### Table of maximum gap near the Fermi level and change in volume per atom for point defects in crystals that contain sodium

Table lists 7 point defects in crystals that contain sodium with maximum gap near the Fermi level and change in volume per atom, calculated with PBEsol in the unnamed plane-wave code.

| crystal | crystal structure | defect | max. gap near the Fermi level (eV) | change in volume (%) |
|---|---|---|---|---|
| K2NaAlF6 | Fm-3m | Sc-doped, cell of 40 atoms | 6.915 | 3.6 |
| NaAlO2 | R-3m | Ga-doped, cell of 64 atoms | 4.769 | 0.6 |
| K2Na3Br5 | I4/mmm | Sr-doped, cell of 50 atoms | 3.846 | 1.6 |
| Na4TiP2O9 | Cmme | Mg-doped, cell of 32 atoms | 3.573 | −2.0 |
| Na2PS3 | C2/m | Ba-doped, cell of 36 atoms | 2.290 | 4.3 |
| NaLiAu2I2Br4 | P1 | 16.7% Se | 0.977 | −0.4 |
| Na2Ge3P3 | C2/m | Te-doped, cell of 48 atoms | 0.966 | 1.3 |

The table gives no clear link between change in volume per atom and maximum gap near the Fermi level. Of all entries, Ba-doped Na2PS3 has the largest change in volume per atom and Mg-doped Na4TiP2O9 the smallest (4.3 % and −2.0 %).